For 10 crystals that contain nitrogen we calculated the band gaps with SCAN in GPAW 26.7.0, and the table collects those values. The structures weren't relaxed again. They had been relaxed with PBE+D3(BJ) before. The mean atomic mass isn't something we calculated. It follows directly from the formula.

\begin{tabular}{lrrr}
\hline
crystal & structure & band gap (eV) & mean atomic mass (u) \\
\hline
LiH2N & P-42\_1m & 4.45 & 5.74 \\
LiH2N & Fddd & 4.02 & 5.74 \\
LiH2N & I-4 & 4.02 & 5.74 \\
LiH2N & P4\_2/ncm & 4.00 & 5.74 \\
LiH2N & Pccn & 3.76 & 5.74 \\
GaBPN & P-6m2 & 0.94 & 31.38 \\
AlBPN & P-6m2 & 0.77 & 20.69 \\
AlBAsN & P-6m2 & 0.77 & 31.68 \\
InBPN & P3m1 & 0.00 & 42.65 \\
Li2N3 & C2/m & 0.00 & 11.18 \\
\hline
\end{tabular}

For the band gap, the 5 crystals that contain hydrogen give a mean of 4.05 eV, and all the others a mean of 0.50 eV. If you sort by band gap, the mean atomic mass mostly goes down, so a larger band gap tends to come with a lower mean atomic mass. Not every crystal fits, though. GaBPN has a band gap of 0.94 eV against 0.00 eV for Li2N3, but its mean atomic mass, at 31.38 u, is higher than the 11.18 u of Li2N3.